Results for crystals of space group P-6, mean nearest-neighbour distance, Debye temperature and minimum optical phonon frequency

With PET-OMAD-S in UPET, the mean nearest-neighbour distance, Debye temperature and minimum optical phonon frequency were calculated for 15 crystals of space group P-6. The results are listed in the table.

| crystal | mean nearest-neighbour distance (Å) | elastic Debye temperature (K) | min. optical phonon at Γ (cm⁻¹) |
|---|---|---|---|
| TiTaN2 | 2.03 | 586.9 | 167.2 |
| ZrTaN2 | 2.15 | 551.2 | 167.0 |
| TaNbMoP3 | 2.48 | 482.7 | 156.1 |
| Ta5NbN6 | 2.08 | 536.8 | 154.1 |
| Ta2NbN3 | 2.08 | 546.7 | 153.3 |
| Ta2WN3 | 2.07 | 497.3 | 151.9 |
| TaWMoP3 | 2.46 | 447.8 | 143.3 |
| TaReMoP3 | 2.44 | 430.8 | 136.4 |
| V3B3N8 | 1.63 | 668.9 | 133.0 |
| Hf3Ge3N8 | 1.90 | 316.4 | 60.9 |
| Pd6SiGe2 | 2.48 | 288.3 | 51.4 |
| Pt6Si2Ge | 2.45 | 230.0 | 25.6 |
| V3Ga3N8 | 1.79 | 441.2 | -38.5 |
| Ge3Sn3N8 | 1.90 | 405.5 | -111.6 |
| Si3Pb3N8 | 1.85 | 410.7 | -139.0 |

At the top of the range in Debye temperature stands V3B3N8, with 668.9 K. At the bottom stands Pt6Si2Ge, with 230.0 K. On the whole, the minimum optical phonon frequency is higher in crystals whose Debye temperature is higher. The trend is not without exceptions. Against this tendency, the minimum optical phonon frequency of V3B3N8 (133.0 cm⁻¹) is lower than that of TaNbMoP3 (156.1 cm⁻¹), although V3B3N8 has a higher Debye temperature (668.9 K against 482.7 K). The tendency is likewise broken by V3Ga3N8 and Hf3Ge3N8. For V3Ga3N8, a Debye temperature of 441.2 K is obtained. For Hf3Ge3N8, 316.4 K is obtained. So V3Ga3N8 has the higher Debye temperature. Its minimum optical phonon frequency of -38.5 cm⁻¹ is still lower than that of Hf3Ge3N8 (60.9 cm⁻¹). For TaWMoP3, the Debye temperature is 447.8 K, and for V3Ga3N8, 441.2 K. These are nearly the same. The minimum optical phonon frequency values, 143.3 cm⁻¹ and -38.5 cm⁻¹, are not. A mean Debye temperature of 310.1 K is obtained for the 4 crystals that contain germanium. The remaining crystals give 509.2 K.

By convention, an imaginary phonon frequency is written here as a negative number. Any structure with such a frequency is taken to be unstable in this form. It cannot be concluded from calculations of this kind that every crystal listed can be made. Some of them exist only on paper.